For 11 crystals that contain oxygen, the density and volume per atom below were calculated with PET-MAD-S 1.6 in UPET. The mean atomic mass is not a calculated result. It follows from the formula.

| crystal | mean atomic mass (u) | density (g/cm³) | volume per atom (Å³) |
|---|---|---|---|
| HfWO4 (P4/mmm) | 71.05 | 11.45 | 10.3 |
| TaPb2BiO6 (Fm-3m) | 90.03 | 9.72 | 15.4 |
| ZrHf3O8 (I-42m) | 62.89 | 9.36 | 11.2 |
| LaTaO4 (P2/c) | 63.98 | 7.74 | 13.7 |
| Ba2NbInO6 (P4/mmm) | 57.84 | 6.65 | 14.4 |
| La4Zr3O12 (R-3) | 53.75 | 6.50 | 13.7 |
| MgWO4 (I4_1/amd) | 45.36 | 5.97 | 12.6 |
| W2MoO9 (Cmmm) | 50.64 | 5.64 | 14.9 |
| KBrO3 (P2_1/m) | 33.40 | 3.02 | 18.4 |
| KCaCO3F (P-6m2) | 22.60 | 2.64 | 14.2 |
| NaHO (P2_1/m) | 13.33 | 2.18 | 10.1 |

Crystals with a higher density mostly have a higher mean atomic mass. An exception: HfWO4 has a higher density than TaPb2BiO6 (11.45 g/cm³ against 9.72 g/cm³), and still its mean atomic mass of 71.05 u is lower than that of TaPb2BiO6, 90.03 u. Although TaPb2BiO6 has heavier atoms than HfWO4, its volume per atom is 15.4 Å³ against 10.3 Å³. As density is mean atomic mass over volume per atom, this makes TaPb2BiO6 the less dense. HfWO4 has the highest density in the table, 11.45 g/cm³. NaHO has the lowest density, 2.18 g/cm³.